Mean nearest-neighbour distance and work function of films with (100) faces

I calculated mean nearest-neighbour distance and work function for 18 films with (100) faces with PBEsol, using the unnamed plane-wave code. The results are collected in the table below.

<table>
<tr><th>crystal</th><th>crystal structure</th><th>film</th><th>mean nearest-neighbour distance (Å)</th><th>work function (eV)</th></tr>
<tr><td>SrRu2As2(100)</td><td>I4/mmm</td><td>4.2 Å</td><td>2.5226</td><td>4.39</td></tr>
<tr><td>Ti2ZnIn4(100)</td><td>–</td><td>10 Å, Zn at the surface</td><td>2.8258</td><td>4.01</td></tr>
<tr><td>Sr2Ca2BiSbO(100)</td><td>I4mm</td><td>11.9 Å</td><td>2.7243</td><td>3.16</td></tr>
<tr><td>Th3ZrNi4(100)</td><td>–</td><td>14 Å, Zr at the surface</td><td>2.6585</td><td>3.18</td></tr>
<tr><td>TaNbSe8(100)</td><td>P422</td><td>11.8 Å</td><td>2.5805</td><td>5.27</td></tr>
<tr><td>Te(100)</td><td>–</td><td>11 Å, Te at the surface</td><td>3.0578</td><td>4.64</td></tr>
<tr><td>ZrSi(100)</td><td>Pnma</td><td>6.9 Å</td><td>2.5472</td><td>2.76</td></tr>
<tr><td>Cu5Ir(100)</td><td>C2/m</td><td>6.3 Å</td><td>2.5299</td><td>5.15</td></tr>
<tr><td>NiRhAs(100)</td><td>P4/nmm</td><td>12.4 Å</td><td>2.3455</td><td>4.93</td></tr>
<tr><td>CsNaNF(100)</td><td>–</td><td>7 Å, Na at the surface</td><td>2.2362</td><td>1.22</td></tr>
<tr><td>Mg3Zn2O5(100)</td><td>C2/m</td><td>17.3 Å</td><td>2.0334</td><td>5.17</td></tr>
<tr><td>CaCo2Si2(100)</td><td>I4/mmm</td><td>7.7 Å</td><td>2.3648</td><td>4.15</td></tr>
<tr><td>Fe5Ni2(100)</td><td>C2/m</td><td>12.2 Å</td><td>2.4013</td><td>4.74</td></tr>
<tr><td>WMoN2(100)</td><td>Pmm2</td><td>7.1 Å</td><td>2.1105</td><td>4.49</td></tr>
<tr><td>GeSn(100)</td><td>–</td><td>11 Å, Sn at the surface</td><td>2.7138</td><td>4.32</td></tr>
<tr><td>Hf2Ge2BiSb(100)</td><td>–</td><td>8 Å, Bi at the surface</td><td>2.7663</td><td>4.06</td></tr>
<tr><td>NiPdGe2(100)</td><td>–</td><td>9 Å, Ni at the surface</td><td>2.3745</td><td>4.69</td></tr>
<tr><td>Ba2CoAg2Se2O2(100)</td><td>I4/mmm</td><td>8.1 Å</td><td>2.3535</td><td>3.74</td></tr>
</table>

Comparing the mean nearest-neighbour distance with the work function, I find no consistent pattern. With mean nearest-neighbour distances of 2.5226 Å and 2.5472 Å, SrRu2As2(100) and ZrSi(100) are nearly alike in this respect, but not in work function, which is 4.39 eV and 2.76 eV. The largest mean nearest-neighbour distance in the table belongs to Te(100) (3.0578 Å), the smallest to Mg3Zn2O5(100) (2.0334 Å).